# Calculated minimum direct gap, electron affinity and ionisation energy of films with (0001) faces

For 6 films with (0001) faces, the minimum direct gap, electron affinity and ionisation energy were calculated with rSCAN in GPAW 26.7.0 and are given below. The structures used here come from an earlier relaxation with PBE.

| crystal | crystal structure | film | minimum direct gap (eV) | electron affinity (eV) | ionisation energy (eV) |
|---|---|---|---|---|---|
| Al2Rh4S9(0001) | – | 8 Å, Al at the surface | 1.434 | 5.41 | 6.47 |
| Rh4Ir2S9(0001) | – | 8 Å, Ir at the surface | 0.497 | 5.22 | 5.47 |
| Rh2S3(0001) | – | 8 Å, Rh at the surface | 0.583 | 5.02 | 5.33 |
| In2Rh4S9(0001) | – | 8 Å, In at the surface | 1.316 | 4.43 | 5.67 |
| Ge(0001) | P6_3/mmc | 16.8 Å, H-capped | 0.149 | 4.30 | 4.45 |
| Ga2O3(0001) | R-3c | 9.1 Å | 3.278 | 4.07 | 7.30 |

The electron affinity ranges from 4.07 eV for Ga2O3(0001) to 5.41 eV for Al2Rh4S9(0001). Minimum direct gap and electron affinity show no consistent trend with respect to each other here.